**Calculated maximum atomic spin moment and work function of films that contain iron**

The following table gives the maximum atomic spin moment and work function of 10 films that contain iron. Every value in it was calculated with revPBE in GPAW 26.7.0. The crystal structures had been relaxed beforehand with a different method, PBE.

```
crystal	crystal structure	film	max. spin moment of an atom (μB)	work function (eV)
Na2Fe2SnAs(100)	–	8 Å, Sn at the surface	2.2	3.4
NaFeAs(100)	–	8 Å, As at the surface	2.0	3.1
FeCuSeO(11-20)	P3m1	7.0 Å	3.5	4.9
Fe2Ni(001)	I4/mmm	22.2 Å	2.8	4.5
Fe3Co2Pt(010)	Cmmm	5.8 Å	3.0	4.0
Fe2Au7(111)	–	9 Å, Fe at the surface	3.1	4.8
FeRh2Sb(100)	I4/mmm	8.1 Å	3.1	4.3
Na2GaFe2As(100)	–	8 Å, Ga at the surface	2.4	3.2
FeCoNi(001)	–	12 Å, Fe at the surface	2.9	4.9
FeCo2Ni2Pd(001)	–	12 Å, Pd at the surface	2.7	4.8
```

- Where the maximum atomic spin moment is larger, the work function is mostly larger as well.
- Compare Fe3Co2Pt(010) and FeCo2Ni2Pd(001). The maximum atomic spin moment is 3.0 μB for Fe3Co2Pt(010) and 2.7 μB for FeCo2Ni2Pd(001), the work function 4.0 eV and 4.8 eV. Here the crystal with the larger maximum atomic spin moment has the smaller work function, contrary to the trend.
- Another exception I want to point out is FeRh2Sb(100) against FeCoNi(001): FeRh2Sb(100) has the larger maximum atomic spin moment (3.1 μB versus 2.9 μB), but its work function of 4.3 eV is smaller than the 4.9 eV of FeCoNi(001).
- Splitting the table into the 3 crystals that contain sodium and the rest, I find mean values of work function of 3.2 eV and 4.6 eV.